**Calculated maximum atomic spin moment and density of states near the Fermi level of crystals of four elements**

Below are 11 crystals of four elements. The maximum atomic spin moment and density of states near the Fermi level in the table come from r2SCAN calculations run in VASP. All geometries come from an earlier relaxation with PBEsol. The mean atomic mass is given by the composition, so it does not come out of the calculations.

| crystal | mean atomic mass (u) | max. spin moment of an atom (μB) | DOS within 0.2 eV of the Fermi level (states/eV per atom) |
|---|---|---|---|
| LaYV2O6 (P-3m1) | 43 | 1.862 | 0.35 |
| La2AlFeO6 (P4/mmm) | 46 | 2.186 | 0.23 |
| La2TiCoO6 (Fm-3m) | 48 | 2.647 | 0.43 |
| Sr2RuSnO6 (Fm-3m) | 49 | 1.418 | 0.42 |
| Hf2Ti2CrN5 (I4mm) | 57 | 0.393 | 0.47 |
| FeRuBi2O6 (C2/m) | 67 | 3.803 | 0.34 |
| LuMn2AlAs (I4mm) | 77 | 2.590 | 0.54 |
| La2AlFeSe6 (Fm-3m) | 83 | 3.247 | 0.55 |
| Ba2TiMnSe6 (P-3m1) | 85 | 3.082 | 0.27 |
| MnNi3PdPt3 (P4mm) | 115 | 3.761 | 0.77 |
| SmInRh2Bi (I4mm) | 136 | 5.422 | 1.12 |

There is a tendency for the mean atomic mass to be higher where the maximum atomic spin moment is larger. An exception to this is La2AlFeO6 compared with Hf2Ti2CrN5. Its maximum atomic spin moment is larger (2.186 μB against 0.393 μB), and still its mean atomic mass (46 u) is lower than that of Hf2Ti2CrN5 (57 u). The comparison of FeRuBi2O6 with Ba2TiMnSe6 likewise goes against the trend. The maximum atomic spin moment of FeRuBi2O6 is larger (3.803 μB vs. 3.082 μB), yet the mean atomic mass of FeRuBi2O6 is lower (67 u vs. 85 u). Of all entries, SmInRh2Bi has the largest maximum atomic spin moment (5.422 μB), while the maximum atomic spin moment of Hf2Ti2CrN5 is smallest (0.393 μB).